What follows is a table of 11 crystals that contain oxygen, each given with its density, volume per atom and effective electron mass. None of these figures was measured: they come from calculations with PBE, carried out in VASP. Because PBE typically yields slightly larger volumes than measurement, its densities tend to be slightly underestimated.

```
crystal                density (g/cm³)  volume per atom (Å³)  electron mass (mₑ)
LuGaO3 (I4/mcm)                    8.9                10.959               0.334
WPb2O5 (C2/m)                      7.5                18.808               0.894
RbLiTa2O6 (Pmm2)                   6.9                13.213               0.485
Ba4Ti5PbO15 (P4/mmm)               6.3                12.997               0.642
HfSi2O6 (C2)                       3.8                16.201               0.556
Na2AlInSi4O12 (C2)                 3.6                11.240               0.445
HfSi2SnO8 (P2_1)                   3.3                20.333               0.962
Na12I2BrClO4 (I4/mmm)              2.9                20.212               0.300
SiCO4 (F222)                       2.7                10.739               0.593
Ca4S3O (Pm-3m)                     2.7                21.343               0.439
KLi7O4 (P-43m)                     2.0                10.247               0.593
```

In this table, the density and the volume per atom show no clear relation to each other. A crystal's density is simply the average mass of its atoms divided by the volume each atom occupies. If the mass is given in u and the volume in Å³, a factor of 1.6605 converts the result to g/cm³.